Calculated minimum direct gaps of crystals that contain silicon

The following table contains the minimum direct gaps of 14 crystals that contain silicon. These values were obtained by calculation with PBE, run in GPAW. Before these calculations, the structures had been relaxed using r2SCAN. The column of mean atomic mass followed from the formula alone and was not part of the calculated results.

```
crystal        structure  minimum direct gap (eV)  mean atomic mass (u)
Si3CO8              Fmm2                    5.486                    19
Si3GeO8             Fmm2                    4.870                    24
ZrSi3O8            P-4m2                    4.704                    25
TiSiO4             F-43m                    4.312                    23
Si3SnO8            P-4m2                    3.651                    28
ZrSiO4             P-4m2                    2.532                    31
Si2GeSnO8           Immm                    2.363                    31
Mg3Si2Ge2SnN8         P1                    1.954                    32
Si7SnC8               Cm                    1.682                    26
Si3Ge                R3m                    1.135                    39
SiGe                  Cm                    0.992                    50
TiSi2C3             P3m1                    0.672                    23
SiGe5              I-4m2                    0.522                    65
SiGe3               Imm2                    0.158                    61
```

No crystal in the table exceeded Si3CO8 in minimum direct gap (5.486 eV), and none fell below SiGe3 (0.158 eV). The table showed a tendency for the mean atomic mass to be lower in crystals where the minimum direct gap was larger. This tendency did not hold for ZrSiO4 and TiSi2C3. Although ZrSiO4 had the larger minimum direct gap (2.532 eV against 0.672 eV), its mean atomic mass of 31 u was higher than the 23 u of TiSi2C3. Averaged over the 7 crystals that contain oxygen, the minimum direct gap was 3.988 eV, and over the remaining ones 1.016 eV.